### Computed minimum direct gap and maximum zone-centre phonon frequency without LO shift of crystals with the spinel structure

For 6 crystals with the spinel structure, the minimum direct gap and maximum zone-centre phonon frequency without LO shift given below were calculated with r2SCAN using GPAW. Mean atomic masses in the table follow from the formulas and are not outputs of the calculations.

| crystal | mean atomic mass (u) | minimum direct gap (eV) | max. phonon at Γ, no LO shift (cm⁻¹) |
|---|---|---|---|
| Y2ZnSe4 | 79.9 | 0.65 | 240.88 |
| MgIn2S4 | 54.6 | 2.21 | 357.41 |
| CaY2Se4 | 76.3 | 2.58 | 223.22 |
| ZnAl2S4 | 35.4 | 2.91 | 441.72 |
| MgAl2S4 | 29.5 | 3.01 | 422.63 |
| CaAl2S4 | 31.8 | 3.05 | 399.65 |

In most pairs of crystals, the one whose maximum zone-centre phonon frequency without LO shift is higher has the lower mean atomic mass. Y2ZnSe4 has a higher maximum zone-centre phonon frequency without LO shift than CaY2Se4 (240.88 cm⁻¹ against 223.22 cm⁻¹), yet its mean atomic mass is higher, at 79.9 u against 76.3 u.

Of the entries, 3 contain aluminium. Their maximum zone-centre phonon frequency without LO shift averages 421.33 cm⁻¹, against 273.84 cm⁻¹ for the others. ZnAl2S4 shows the highest maximum zone-centre phonon frequency without LO shift in the table (441.72 cm⁻¹), while CaY2Se4 shows the lowest maximum zone-centre phonon frequency without LO shift (223.22 cm⁻¹).